For 12 crystals that contain oxygen, we calculated the minimum direct gaps with optB88-vdW in SIESTA, and the results are listed in the table. Before these calculations, the structures had been relaxed with PBE, which is not the method used for the values here. Unlike the other columns, the mean atomic mass needs no calculation, since the formula alone fixes it.

```
crystal                    mean atomic mass (u)  minimum direct gap (eV)
LiTa2HO6 (R3)                             46.58                    3.565
BaLaGaO4 (I4mm)                           58.57                    3.266
ScTaPb2O6 (Fm-3m)                         73.63                    2.573
NaYZr2O6 (Amm2)                           39.03                    3.923
MgNb2O6 (P4_2/mnm)                        34.01                    2.096
ZnSnO3 (C2/m)                             46.42                    0.668
HfTiO4 (P-42_1m)                          48.39                    2.378
Sr2VIrO6 (I4/m)                           51.44                    0.249
Ba2ZrHfO6 (P4/mmm)                        64.04                    3.446
BaSrHf2O6 (P4/mmm)                        67.79                    3.888
PbZrO3 (cubic perovskite)                 69.28                    2.461
TaNbO5 (Pmn2_1)                           50.55                    2.747
```

If we sort the table by minimum direct gap, NaYZr2O6 comes out on top with 3.923 eV and Sr2VIrO6 at the bottom with 0.249 eV. Sorting the table by mean atomic mass does not put the minimum direct gap in any recognisable order. Among the crystals that contain barium, of which there are 3, the minimum direct gap averages 3.533 eV. The rest of the table averages 2.296 eV. With 46.58 u and 46.42 u, LiTa2HO6 and ZnSnO3 are almost equal in mean atomic mass, yet the minimum direct gap is 3.565 eV for LiTa2HO6 and 0.668 eV for ZnSnO3.